The following table holds the density of states near the Fermi level and work function of 10 films with (100) faces. All values come from calculations with RPBE in VASP. Before these calculations, we relax the crystal structures with PBE.

| crystal | crystal structure | film | DOS within 0.2 eV of the Fermi level (states/eV per atom) | work function (eV) |
|---|---|---|---|---|
| TiSi2(100) | Cmcm | 5.3 Å | 0.92 | 4.4 |
| NiPtSi2(100) | Pmn2_1 | 7.0 Å | 0.44 | 4.7 |
| MgMnGe(100) | P4/nmm | 5.8 Å | 0.68 | 4.0 |
| Rh5Ir(100) | C2/m | 19.9 Å | 1.43 | 4.9 |
| Ti2AlAs(100) | Imm2 | 6.9 Å | 0.97 | 3.2 |
| HfNi2Si2(100) | I4/mmm | 7.5 Å | 0.84 | 4.5 |
| Ni2WMo2(100) | C2/m | 15.9 Å | 0.86 | 4.1 |
| MoSiGe(100) | Cmmm | 9.3 Å | 0.56 | 4.1 |
| V2Ga5(100) | P4/mbm | 13.5 Å | 0.69 | 4.2 |
| TaPtWSi2Ge(100) | – | 8 Å, Pt at the surface | 0.67 | 4.7 |

We find no clear connection between the density of states near the Fermi level and the work function here.